# Crystals of space group P4mm: shear modulus, bulk modulus and volume per atom

The table below lists the shear modulus, bulk modulus and volume per atom of 9 crystals of space group P4mm, all of which were calculated with PET-MAD-S 1.6 in UPET.

| crystal | shear modulus (GPa) | bulk modulus (GPa) | volume per atom (Å³) |
|---|---|---|---|
| NaSr2SiBr | 9.10 | 14.9 | 42.9 |
| Cs2Mg2SbP | 16.25 | 20.7 | 32.4 |
| Rb2Mg2SbP | 18.11 | 25.0 | 30.2 |
| K2Mg2SbP | 20.12 | 27.7 | 28.2 |
| Na2Mg2SbP | 13.58 | 24.8 | 24.2 |
| Pb2BrClF2 | 18.64 | 44.8 | 21.6 |
| W2SO5 | 31.42 | 52.0 | 18.1 |
| Ti3Al11W2 | 57.40 | 117.7 | 15.3 |
| Zr2Nb2CN | 83.61 | 163.6 | 15.2 |

The shear modulus ranges from 9.10 GPa for NaSr2SiBr, which has the lowest shear modulus, up to 83.61 GPa for Zr2Nb2CN, which has the highest shear modulus. Crystals with a higher shear modulus tend to have a higher bulk modulus as well, although this is a general tendency and not a strict rule.

An example that breaks the trend is Cs2Mg2SbP, whose shear modulus of 16.25 GPa is higher than the 13.58 GPa of Na2Mg2SbP, but whose bulk modulus of 20.7 GPa is lower than the 24.8 GPa of Na2Mg2SbP. The 4 crystals that contain phosphorus have a mean shear modulus of 17.02 GPa, compared with 40.03 GPa for the rest. Moving down the group in Na2Mg2SbP 13.58 GPa, K2Mg2SbP 20.12 GPa, Rb2Mg2SbP 18.11 GPa, Cs2Mg2SbP 16.25 GPa, where only one element is varied, the shear modulus does not follow a consistent direction.